## Volume per atom and band gap of crystals that contain chlorine

Table entries give the volume per atom and band gap for 8 crystals that contain chlorine. These values come from LDA calculations carried out in SIESTA 5.4.2. The band gaps obtained with LDA usually fall below the measured ones.

```
crystal       structure  volume per atom (Å³)  band gap (eV)
IrTe6Cl3           R-3c                27.554           0.77
Li3ICl2          I4/mmm                19.160           4.55
AuSbAsCl           P3m1                21.794           0.00
Na3LiICl3           R3m                21.816           2.73
Cr2Ag6BrClO8       P4mm                15.052           0.83
CuCl           wurtzite                18.105           1.05
GaCl3              R-3c                19.876           1.60
BiSCl              Pnma                24.285           1.54
```

The volume per atom does not follow the band gap in any evident way. The volume per atom ranges from 15.052 Å³ for Cr2Ag6BrClO8 to 27.554 Å³ for IrTe6Cl3.